Density of states near the Fermi level, mean nearest-neighbour distance and density of crystals of space group P6_3mc that contain germanium: calculated values

The table lists the calculated density of states near the Fermi level, mean nearest-neighbour distance and density of 9 crystals of space group P6_3mc that contain germanium. All values were obtained with PBE in VASP.

```
crystal  DOS within 0.2 eV of the Fermi level (states/eV per atom)  mean nearest-neighbour distance (Å)  density (g/cm³)
LuPdGe                                                        0.69                                 2.69             10.2
AuGeN                                                         0.21                                 2.23              9.6
LuCdGe                                                        0.36                                 2.88              9.2
NbTlGe2                                                       0.48                                 2.70              8.4
GePb2C                                                        0.41                                 2.46              8.0
Ge3Pb                                                         0.18                                 2.56              6.2
LiYGe                                                         0.19                                 2.73              4.6
CaGe2                                                         0.11                                 2.73              4.2
Si2GeC                                                        0.19                                 2.05              3.8
```

Of all entries, LuPdGe has the highest density (10.2 g/cm³) and Si2GeC the lowest density (3.8 g/cm³). As a tendency, the crystals with the higher densities also have the higher densities of states near the Fermi level. The tendency does not hold for AuGeN compared with NbTlGe2. Although the density of AuGeN is higher, at 9.6 g/cm³ against 8.4 g/cm³, its density of states near the Fermi level of 0.21 states/eV per atom is lower than the 0.48 states/eV per atom of NbTlGe2.